Density of states near the Fermi level and net spin moment per atom of crystals of space group Amm2

All density of states near the Fermi level and net spin moment per atom values in the following table come from r2SCAN calculations in VASP. The table covers 9 crystals of space group Amm2.

| crystal | DOS within 0.2 eV of the Fermi level (states/eV per atom) | net moment per atom (μB) |
|---|---|---|
| CoNi2Pd3 | 1.0 | 0.783 |
| V2Co4Si3Ge | 0.8 | 0.543 |
| Ti3Al2Ni2Cu3 | 0.8 | 0.166 |
| Mn5FeSi2 | 0.7 | 2.197 |
| MgCu3O4 | 0.6 | 0.361 |
| Co5IrWMo | 0.5 | 0.460 |
| FeCo2NiB4 | 0.4 | 0.089 |
| InCuSn2O6 | 0.3 | 0.011 |
| IrWO5 | 0.2 | 0.000 |

- I see a tendency for density of states near the Fermi level and net spin moment per atom to go up together, with some exceptions.
- Not every pair fits. The net spin moment per atom of Ti3Al2Ni2Cu3 is smaller than that of Co5IrWMo (0.166 μB against 0.460 μB), although the density of states near the Fermi level of Ti3Al2Ni2Cu3 is higher (0.8 states/eV per atom against 0.5 states/eV per atom).
- A mean density of states near the Fermi level of 0.4 states/eV per atom holds for the 3 crystals that contain oxygen, and one of 0.7 states/eV per atom for all others.